We ran WC calculations in FLEUR MaX-R8.1 for 16 crystals that contain potassium, and the table gives their band gaps. These calculations start from structures that had already been relaxed with PBE. The mean atomic mass is not a result of the calculations. It follows directly from the formula.

| crystal | mean atomic mass (u) | band gap (eV) |
|---|---|---|
| KNaNbBiO6 (Pmmm) | 46.00 | 0.00 |
| K2Zn2CO (P-6m2) | 39.49 | 0.00 |
| KCuCl3 (cubic perovskite) | 41.80 | 0.00 |
| KHgSb (P6_3/mmc) | 120.48 | 0.00 |
| KAg3O2 (P-3m1) | 65.78 | 1.24 |
| KCdCl3 (cubic perovskite) | 51.57 | 1.62 |
| KLiAu2S2 (Amm2) | 84.02 | 1.79 |
| KPbCl3 (cubic perovskite) | 70.53 | 2.05 |
| KLaZrTiO6 (P2/m) | 41.31 | 2.07 |
| KNaNbSbO6 (F-43m) | 37.27 | 2.24 |
| KAs4IO6 (P6/mmm) | 46.81 | 2.30 |
| KTlCl2 (P4/mmm) | 78.59 | 2.77 |
| K2IBr (P4/mmm) | 71.25 | 3.03 |
| KNaZn2F6 (Fm-3m) | 30.68 | 3.44 |
| K2BrCl (P4/mmm) | 48.39 | 3.93 |
| K6CdCl8 (Fm-3m) | 42.04 | 4.08 |

In this table, the mean atomic mass and the band gap are not related in any clear way. With a mean atomic mass of 41.80 u for KCuCl3 and 41.31 u for KLaZrTiO6, the two are close in mean atomic mass. Their band gaps, 0.00 eV and 2.07 eV, are clearly apart.

Calculated with WC, band gaps are typically smaller than measured.